Calculated density of states near the Fermi level and change in volume per atom of aluminium-doped crystals

The density of states near the Fermi level and change in volume per atom of 6 aluminium-doped crystals have been calculated with PBE+D3(BJ), using the unnamed code. The results are collected in the following table.

```
crystal     crystal structure                                                                defect  DOS within 0.4 eV of the Fermi level (states/eV per atom)  change in volume (%)
VSnS4                    P2/m                                            Al-doped, cell of 24 atoms                                                        0.4                −1.957
SnO                    P4/nmm  Al-doped, −0.75% biaxial strain in the (001) plane, cell of 32 atoms                                                        0.1                −1.890
NbWO4                   P-6m2                                            Al-doped, cell of 24 atoms                                                        0.2                −1.464
ZrTi2SnTe8               P2/m                                            Al-doped, cell of 48 atoms                                                        0.5                −1.014
TaW3Se4S4                P3m1                                            Al-doped, cell of 36 atoms                                                        0.3                 0.884
TiSe2               CdI2 type                                            Al-doped, cell of 27 atoms                                                        0.3                 0.940
```

No clear relation between the change in volume per atom and the density of states near the Fermi level is seen in this table. The density of states near the Fermi level ranges from 0.1 states/eV per atom for Al-doped SnO to 0.5 states/eV per atom for Al-doped ZrTi2SnTe8.